**Change in volume per atom and distance to the site's neighbours for tungsten-doped crystals that contain boron**

We calculated the change in volume per atom and distance to the site's neighbours of 6 tungsten-doped crystals that contain boron with r2SCAN+SOC, using the unnamed code. The values are collected below.

| crystal | crystal structure | defect | change in volume (%) | mean distance to neighbours (Å) |
|---|---|---|---|---|
| ZrB2 | P6/mmm | W-doped, cell of 24 atoms | −2.4 | 2.5000 |
| HfB2 | P6/mmm | W-doped, cell of 24 atoms | −1.8 | 2.4781 |
| NbB2 | P6/mmm | W-doped, cell of 54 atoms | −0.3 | 2.4323 |
| ReB2 | P6_3/mmc | W-doped, cell of 24 atoms | 0.6 | 2.2638 |
| VMoB4 | Pmmm | W-doped, cell of 24 atoms | 1.4 | 2.3743 |
| VB2 | P6/mmm | W-doped, cell of 24 atoms | 1.8 | 2.3298 |

- The distance to the site's neighbours and the change in volume per atom tend to move in opposite directions: where the distance to the site's neighbours is larger, the change in volume per atom is usually smaller.
- Compare W-doped VMoB4 and W-doped ReB2: the distance to the site's neighbours of W-doped VMoB4 is larger (2.3743 Å against 2.2638 Å), while its change in volume per atom of 1.4 % is larger than the 0.6 % of W-doped ReB2.
- The change in volume per atom is largest for W-doped VB2 and smallest for W-doped ZrB2, with values of 1.8 % and −2.4 %.